### Crystals of three elements, calculated transverse speed of sound, Young's modulus and mean nearest-neighbour distance

Listed are 11 crystals of three elements with their transverse speed of sound, Young's modulus and mean nearest-neighbour distance, as calculated with PBEsol in VASP.

| crystal | structure | transverse speed of sound (km/s) | Young's modulus (GPa) | mean nearest-neighbour distance (Å) |
|---|---|---|---|---|
| BaPb3Se4 | Pm-3m | 1.832 | 63.71 | 3.1136 |
| Pb6SeS5 | P-3m1 | 2.033 | 82.23 | 2.9598 |
| CdSnAs2 | I-42d | 2.053 | 62.38 | 2.6282 |
| Co2IrMo | P4/mmm | 3.499 | 427.54 | 2.5798 |
| Na3PSe4 | I-43m | 1.437 | 20.42 | 2.5042 |
| MgZn3Se4 | P3m1 | 2.214 | 62.17 | 2.4543 |
| Si5Ge2Sn | Amm2 | 3.582 | 119.88 | 2.3972 |
| Ti3Co4Pt | R-3m | 2.643 | 182.90 | 2.3966 |
| Ga2TeS2 | I4_1md | 2.133 | 48.19 | 2.3438 |
| Ti4C3N | Pm-3m | 6.348 | 497.03 | 2.1353 |
| HfTiO4 | I4_1md | 3.851 | 272.43 | 1.9646 |

Where the mean nearest-neighbour distance is larger, the transverse speed of sound is mostly lower. An exception: the mean nearest-neighbour distance of Co2IrMo is larger than that of Ga2TeS2 (2.5798 Å against 2.3438 Å), whereas its transverse speed of sound is higher (3.499 km/s against 2.133 km/s). A further deviation concerns Pb6SeS5 and Na3PSe4. Although Pb6SeS5 has the larger mean nearest-neighbour distance (2.9598 Å, compared with 2.5042 Å for Na3PSe4), its transverse speed of sound is higher, at 2.033 km/s compared with 1.437 km/s for Na3PSe4. BaPb3Se4 has the largest mean nearest-neighbour distance in the table, 3.1136 Å. The smallest mean nearest-neighbour distance, 1.9646 Å, belongs to HfTiO4.